# A table of band gap and effective hole mass for crystals that contain tin

The following table gives calculated values for the band gap and effective hole mass of 9 crystals that contain tin. The calculations were carried out in VASP with rSCAN. The crystal structures used here had previously been relaxed with PBE. The mean atomic mass given in the table is not a result of the calculations. It follows directly from the chemical formula.

| crystal | structure | band gap (eV) | hole mass (mₑ) | mean atomic mass (u) |
|---|---|---|---|---|
| Si2GeSnO8 | Pm | 2.7 | 1.443 | 31 |
| Sn2Bi2O7 | Fd-3m | 3.1 | 3.402 | 70 |
| BaTi2SnO6 | I4mm | 1.7 | 1.161 | 45 |
| SnSiO4 | P6_3 | 3.5 | 3.008 | 35 |
| BaSr2Ti2SnO9 | P3m1 | 2.8 | 1.167 | 45 |
| Ba2Ti4SnPbO12 | Amm2 | 1.9 | 1.440 | 49 |
| HfSnO4 | P2/c | 3.8 | 2.109 | 60 |
| SnC | R3m | 0.9 | 0.199 | 65 |
| GeSnBi2O7 | Imma | 3.0 | 1.818 | 66 |

Among these crystals, the effective hole mass is largest for Sn2Bi2O7 and smallest for SnC, with values of 3.402 mₑ and 0.199 mₑ respectively. There is a general tendency for the band gap to be larger where the effective hole mass is larger. The tendency does not hold for every pair. Compare Sn2Bi2O7 and HfSnO4: Sn2Bi2O7 has the larger effective hole mass (3.402 mₑ against 2.109 mₑ), while its band gap is smaller (3.1 eV against 3.8 eV).